Calculations with r2SCAN in VASP 6.6.1 supply the formation energy, mean nearest-neighbour distance and band gap of 19 crystals that contain barium, which the following table sets side by side.

```
crystal        structure  formation energy (eV/atom)  mean nearest-neighbour distance (Å)  band gap (eV)
BaGeF6              R-3m                     -3.3777                               1.9304            6.9
KBaZrNbO6          F-43m                     -3.2512                               2.1925            2.8
Ba3PdO4           I4/mmm                     -2.3048                               2.3055            2.4
BaSr2Sn4PbO12     I4/mmm                     -2.2618                               2.2039            2.0
BaTiPbO4            I4mm                     -2.7056                               2.1574            2.0
Ba3SbN          P6_3/mmc                     -1.1075                               2.9011            1.1
BaPH                 R3m                     -0.9132                               1.9103            1.1
Ba2ZrTiS6          Fm-3m                     -2.0120                               2.6322            0.3
Ba2PdO3             Immm                     -2.2429                               2.2576            0.3
Ba2ScBiO6         P4/mmm                     -2.6528                               2.2380            0.0
BaGe2          CdI2 type                     -0.6066                               2.8486            0.0
Ba4TiSn3S12         I4mm                     -1.3684                               2.5570            0.0
Ba2Au2CS           P-6m2                     -0.3179                               2.7143            0.0
BaPtSn             P2_13                     -0.9675                               2.8284            0.0
BaGa5             P6/mmm                     -0.2867                               2.8464            0.0
Ba3Ge7Pb2           C2/m                     -0.2555                               2.9323            0.0
BaTiSe3             P4mm                     -1.6780                               2.6654            0.0
Ba3Zr2Te7         I4/mmm                     -1.4745                               3.0322            0.0
BaRh2As2          I4/mmm                     -0.9464                               2.6440            0.0
```

No crystal here has a formation energy above that of Ba3Ge7Pb2, -0.2555 eV/atom, and none falls below that of BaGeF6, -3.3777 eV/atom. Sort the crystals by formation energy, and their band gaps mostly run the other way. The trend does not hold for Ba3SbN and Ba2ScBiO6. The formation energy of Ba3SbN (-1.1075 eV/atom) exceeds that of Ba2ScBiO6 (-2.6528 eV/atom), while the band gap of Ba3SbN (1.1 eV) is larger than the 0.0 eV of Ba2ScBiO6.